We report the band gap, density and volume per atom of 8 crystals that contain nitrogen, calculated at the PBE+D3(BJ) level with SIESTA. Unlike the other columns, the mean atomic mass comes from the formula alone.

| crystal | band gap (eV) | density (g/cm³) | volume per atom (Å³) | mean atomic mass (u) |
|---|---|---|---|---|
| LuCuIN (P3m1) | 1.32 | 7.903 | 19.93 | 94.86 |
| In2AgAuI2N2 (C2) | 0.17 | 6.894 | 24.58 | 102.04 |
| GaInN2 (R3m) | 0.17 | 6.371 | 13.85 | 53.14 |
| Si2GeSn3N8 (Pm) | 1.08 | 5.080 | 13.94 | 42.64 |
| Si3Ge3N8 (R3) | 2.90 | 4.625 | 10.62 | 29.59 |
| Zn3AlGaN4 (Cc) | 0.94 | 4.532 | 14.20 | 38.76 |
| Si3N4 (Fd-3m) | 3.33 | 3.986 | 8.35 | 20.04 |
| Si2CN4 (Aea2) | 4.17 | 2.245 | 13.12 | 17.74 |

Crystals that contain silicon (4 in total) have a mean band gap of 2.87 eV, against 0.65 eV for the others. Where the band gap is larger, the mean atomic mass is usually lower. For LuCuIN and Zn3AlGaN4, the trend is reversed: 1.32 eV against 0.94 eV in band gap, but 94.86 u against 38.76 u in mean atomic mass, so the mean atomic mass of LuCuIN is higher.